## Results for crystals of two elements: bulk modulus and Young's modulus

Listed are 8 crystals of two elements with their bulk modulus and Young's modulus, as calculated by PBEsol+D3 in GPAW.

| crystal | bulk modulus (GPa) | Young's modulus (GPa) |
|---|---|---|
| BaS (rock salt) | 47 | 66.76 |
| BeSe (NiAs type) | 96 | 89.66 |
| ZnO (zinc blende) | 145 | 94.75 |
| BeSe (wurtzite) | 82 | 130.78 |
| BeSe (rock salt) | 97 | 184.23 |
| SnC (zinc blende) | 141 | 222.00 |
| GeC (zinc blende) | 195 | 362.69 |
| SiC (zinc blende) | 225 | 440.71 |

The highest bulk modulus in the table is found for SiC (225 GPa), the lowest for BaS (47 GPa). Crystals with a higher Young's modulus tend to have a higher bulk modulus as well, though not without exceptions.

One departure from this is found for BeSe (rock salt) compared with ZnO. The Young's modulus is higher for BeSe (rock salt) (184.23 GPa against 94.75 GPa), but the bulk modulus is lower (97 GPa against 145 GPa). Averaged over the 4 crystals that have the zinc-blende structure, the bulk modulus is 176 GPa. For the remaining crystals the average is 80 GPa.